## Density and formation energy of crystals that contain arsenic, calculated values

For this sheet I ran PBE calculations in VASP on 19 crystals that contain arsenic. The table gives the resulting density and formation energy.

```
crystal	structure	density (g/cm³)	formation energy (eV/atom)
TaNbAsP	Pm	9.39	-0.801
Y2GaIn2As	Amm2	6.48	-0.619
CaIn2AsP	P6_3mc	4.71	-0.598
La2Be3As4	P-6m2	4.56	-0.586
Ta5As4	I4/m	11.85	-0.512
RbCd2AsSe	I-4m2	4.39	-0.461
AlGaIn3As5	Cm	5.00	-0.297
AlGaIn4As5P	Cm	4.93	-0.282
GaIn2As3	Cmc2_1	5.27	-0.263
GaIn2As2P	Imm2	5.02	-0.262
Ga3InSbAs3	Pmm2	5.22	-0.245
Ga2In3SbAsP3	Pm	4.82	-0.205
In5Sb2As2P	Imm2	5.26	-0.170
AlGa5Sb5As	Cm	5.05	-0.167
In3TlAs3P	Amm2	5.69	-0.136
CrCuAsCl	R3m	4.91	-0.069
Ga2BSbAs2	Cm	5.34	-0.007
NbAs2	Pa-3	6.23	0.161
In3B2Sb3As2	R3m	5.46	0.434
```

The density is highest for Ta5As4, with 11.85 g/cm³, and lowest for RbCd2AsSe, with 4.39 g/cm³. I looked for a connection between the formation energy and the density but see none that is clear.

PBE usually gives volumes slightly larger than measured, and so densities slightly too low. These results say nothing about whether each crystal can be made. A few exist only on paper.